Using PBEsol as implemented in the unnamed code, the basal-plane lattice thermal conductivity at 300 K and minimum direct gap of 10 crystals of two elements were calculated. The results are shown below.

| crystal | structure | basal-plane lattice thermal conductivity at 300 K (W/(m K)) | minimum direct gap (eV) |
|---|---|---|---|
| HgO | P3_221 | 0.7 | 1.6 |
| GeO2 | P4_12_12 | 4.6 | 3.4 |
| CaF2 | rutile | 7.0 | 6.8 |
| SiO2 | I-42d | 11.0 | 5.8 |
| CdS | R3m | 12.2 | 1.1 |
| InP | P4_2/mnm | 20.1 | 0.7 |
| Al2O3 | R-3c | 33.3 | 6.0 |
| ZnS | R3m | 35.9 | 2.1 |
| CO2 | P4_12_12 | 44.0 | 6.8 |
| Si3Ge | R3m | 72.3 | 1.1 |

Si3Ge shows the highest basal-plane lattice thermal conductivity at 300 K in the table (72.3 W/(m K)), while the lowest belongs to HgO (0.7 W/(m K)). No clear connection between the basal-plane lattice thermal conductivity at 300 K and the minimum direct gap can be seen among these crystals.